For 10 crystals of space group I2_12_12_1, the band gaps were calculated with LDA, using GPAW. The values are collected below. Structural relaxation was done first, with r2SCAN, and the calculations here were run on the resulting structures. The mean atomic mass is read off the formula, so it does not depend on the calculations.

\begin{tabular}{lrr}
\hline
crystal & band gap (eV) & mean atomic mass (u) \\
\hline
GeSeS & 1.74 & 61.2 \\
MgSiAsP & 1.22 & 39.6 \\
ZnSiAsP & 1.11 & 49.8 \\
CdSiAsP & 1.04 & 61.6 \\
TiSeS & 1.00 & 53.0 \\
AlAgTeS & 0.86 & 73.6 \\
HfSnS4 & 0.41 & 70.9 \\
CdPbAsP & 0.00 & 106.4 \\
AlGaBiAs & 0.00 & 95.2 \\
CdSnAsP & 0.00 & 84.3 \\
\hline
\end{tabular}

The mean band gap is 0.35 eV for the 3 crystals that contain cadmium and 0.91 eV for those that do not. On the whole, the mean atomic mass falls as the band gap rises: where the band gap is larger, the mean atomic mass tends to be lower. Compare GeSeS and ZnSiAsP: the band gap is 1.74 eV for GeSeS and 1.11 eV for ZnSiAsP, while the mean atomic mass is 61.2 u and 49.8 u. So here the larger band gap goes with the higher mean atomic mass.